Computed densities of states near the Fermi level of crystals of three elements

Calculations with r2SCAN in VASP 6.6.1 gave densities of states near the Fermi level for 10 crystals of three elements. The table collects the results. These calculations start from structures relaxed with PBE+D3(BJ). The mean atomic mass is not a calculated result. It follows from the formula.

| crystal | DOS within 0.2 eV of the Fermi level (states/eV per atom) | mean atomic mass (u) |
|---|---|---|
| In2CuBi2 (I4mm) | 0.477 | 142.2 |
| PtSnTe4 (P2/m) | 0.330 | 137.4 |
| HfVTe4 (P2/m) | 0.330 | 123.3 |
| CaHg2As2 (I4/mmm) | 0.428 | 118.2 |
| ReTeS (P6_3mc) | 0.747 | 115.3 |
| HfPtSe4 (P-3m1) | 0.074 | 114.9 |
| ZrPtSe4 (P-3m1) | 0.125 | 100.4 |
| TaGaSe4 (P2/m) | 0.227 | 94.4 |
| CdSn3O4 (Amm2) | 0.024 | 66.6 |
| MoSnS4 (Cm) | 0.299 | 57.1 |

In most pairs of crystals, the one with the higher density of states near the Fermi level also has the higher mean atomic mass. Compare ReTeS with PtSnTe4. The density of states near the Fermi level of ReTeS is higher: 0.747 states/eV per atom against 0.330 states/eV per atom. The mean atomic mass of ReTeS is lower: 115.3 u against 137.4 u. Another departure from the tendency involves MoSnS4 and HfPtSe4. Of the two, MoSnS4 has the higher density of states near the Fermi level (0.299 states/eV per atom versus 0.074 states/eV per atom). Its mean atomic mass is lower, however, with 57.1 u versus 114.9 u for HfPtSe4. Split the table by whether the crystals contain selenium. The 3 that do have a mean density of states near the Fermi level of 0.142 states/eV per atom. The others have a mean of 0.376 states/eV per atom. The density of states near the Fermi level ranges from 0.024 states/eV per atom for CdSn3O4 to 0.747 states/eV per atom for ReTeS.